For 8 point defects in crystals that contain silicon, change in volume per atom and distance to the site's neighbours were calculated with PET-MAD-S 1.6+D3(BJ) using UPET. The results are tabulated below.

| crystal | crystal structure | defect | change in volume (%) | mean distance to neighbours (Å) |
|---|---|---|---|---|
| InSiTe3 | P-31m | Sn-doped, cell of 30 atoms | 0.1 | 3.0511 |
| RuSi | P2_13 | 25% Re | 1.4 | 2.6955 |
| Ca3SiO | Imma | 16.7% In | 0.2 | 2.6287 |
| SiPbC2 | P3m1 | 11.1% Ga | 1.1 | 2.1223 |
| Si4Ge5Sn | I-4 | 25% B | -8.1 | 2.1073 |
| SiC | R3m | 14.3% Ga | 2.9 | 1.9869 |
| SnSiO4 | Cmmm | 12.5% F, +1% biaxial strain in the (001) plane | 3.4 | 1.9658 |
| Si4SnC5 | P3m1 | N-doped, cell of 40 atoms | -0.5 | 1.9433 |

Sn-doped InSiTe3 has the largest distance to the site's neighbours in the table, 3.0511 Å. The smallest distance to the site's neighbours, 1.9433 Å, belongs to N-doped Si4SnC5. No clear link between the change in volume per atom and the distance to the site's neighbours appears here. Of the crystals listed, 3 contain tin. Their mean distance to the site's neighbours is 2.0055 Å, compared with 2.4969 Å for the others.